Lattice parameter a, elastic constant C12 and maximum zone-centre phonon frequency without LO shift for a set of crystals of space group R-3m that contain hydrogen

The calculations used PET-MAD-S 1.6 in UPET 0.3.1 and cover 9 crystals of space group R-3m that contain hydrogen. For each, the table gives the lattice parameter a, elastic constant C12 and maximum zone-centre phonon frequency without LO shift.

\begin{tabular}{lrrr}
\hline
crystal & a (Å) & C12 (GPa) & max. phonon at Γ, no LO shift (cm⁻¹) \\
\hline
Ag4AsH & 4.73 & 91.7 & 1573.72 \\
ZrCuH6 & 3.30 & 82.5 & 1379.69 \\
ScHfH4 & 3.34 & 67.1 & 1395.25 \\
ScTiH4 & 3.25 & 62.6 & 1367.02 \\
ScZrH4 & 3.39 & 53.9 & 1335.98 \\
NaInH4 & 3.78 & 40.1 & 1384.52 \\
Li2HCl & 3.36 & 28.5 & 751.45 \\
Na2HCl & 3.74 & 16.4 & 655.51 \\
Cs2HF & 4.35 & 7.9 & 623.63 \\
\hline
\end{tabular}

There is a tendency for the elastic constant C12 to be higher where the maximum zone-centre phonon frequency without LO shift is higher. A departure from this pattern appears for NaInH4 and ScTiH4. The maximum zone-centre phonon frequency without LO shift is higher for NaInH4 (1384.52 cm⁻¹) than for ScTiH4 (1367.02 cm⁻¹), yet the elastic constant C12 is lower for NaInH4 (40.1 GPa) than for ScTiH4 (62.6 GPa). Moving one element down its group gives the series ScTiH4 1367.02 cm⁻¹, ScZrH4 1335.98 cm⁻¹, ScHfH4 1395.25 cm⁻¹, and the maximum zone-centre phonon frequency without LO shift shows no steady trend.